Listed: 18 crystals that contain sulfur, with their refractive index and density from PBE calculations in VASP 6.6.1. With PBE, volumes tend to come out slightly large, which makes the densities slightly too low.

```json
[
  {"crystal": "In2SeS (Pmn2_1)", "long-wavelength refractive index": 3.12, "density (g/cm³)": 5.13},
  {"crystal": "SO3 (R-3c)", "long-wavelength refractive index": 2.59, "density (g/cm³)": 4.10},
  {"crystal": "Zn4SeS3 (R3m)", "long-wavelength refractive index": 2.50, "density (g/cm³)": 4.31},
  {"crystal": "MgZnIn4S8 (F-43m)", "long-wavelength refractive index": 2.61, "density (g/cm³)": 4.23},
  {"crystal": "Sr2SeS (P4/mmm)", "long-wavelength refractive index": 2.22, "density (g/cm³)": 4.02},
  {"crystal": "Ba2SeS3 (P1)", "long-wavelength refractive index": 2.38, "density (g/cm³)": 4.02},
  {"crystal": "Sc3CuSe2S3 (P-62m)", "long-wavelength refractive index": 2.47, "density (g/cm³)": 2.81},
  {"crystal": "Ga2CdS4 (I-4)", "long-wavelength refractive index": 2.42, "density (g/cm³)": 3.83},
  {"crystal": "ZnPbS2 (P3m1)", "long-wavelength refractive index": 2.66, "density (g/cm³)": 5.18},
  {"crystal": "Mg2ZnS3 (P-3m1)", "long-wavelength refractive index": 2.54, "density (g/cm³)": 3.34},
  {"crystal": "NaPSeS (R3m)", "long-wavelength refractive index": 3.80, "density (g/cm³)": 3.35},
  {"crystal": "Mg2SeS (R3m)", "long-wavelength refractive index": 2.09, "density (g/cm³)": 2.66},
  {"crystal": "Mg3ZnS4 (Cm)", "long-wavelength refractive index": 2.11, "density (g/cm³)": 2.48},
  {"crystal": "TaCu3Se3S (R3m)", "long-wavelength refractive index": 2.58, "density (g/cm³)": 5.77},
  {"crystal": "Al2CdS4 (spinel)", "long-wavelength refractive index": 2.52, "density (g/cm³)": 3.51},
  {"crystal": "Li4GeS3O (Cmc2_1)", "long-wavelength refractive index": 2.05, "density (g/cm³)": 2.38},
  {"crystal": "SO2 (P4_32_12)", "long-wavelength refractive index": 1.44, "density (g/cm³)": 1.47},
  {"crystal": "Na3SbS4 (I-43m)", "long-wavelength refractive index": 2.17, "density (g/cm³)": 2.79}
]
```

Density and refractive index mostly rise together: a higher density usually means a higher refractive index. An exception: the density of Zn4SeS3 is higher than that of NaPSeS (4.31 g/cm³ against 3.35 g/cm³), but its refractive index is lower (2.50 against 3.80). Another exception follows from the values. Density: Sr2SeS 4.02 g/cm³, Mg2ZnS3 3.34 g/cm³. Refractive index: Sr2SeS 2.22, Mg2ZnS3 2.54. Thus Sr2SeS has the higher density of the two, while its refractive index is lower. Mean refractive index: 2.03 for the 3 crystals that contain oxygen, 2.55 for the rest. Refractive index: maximum 3.80 (NaPSeS), minimum 1.44 (SO2).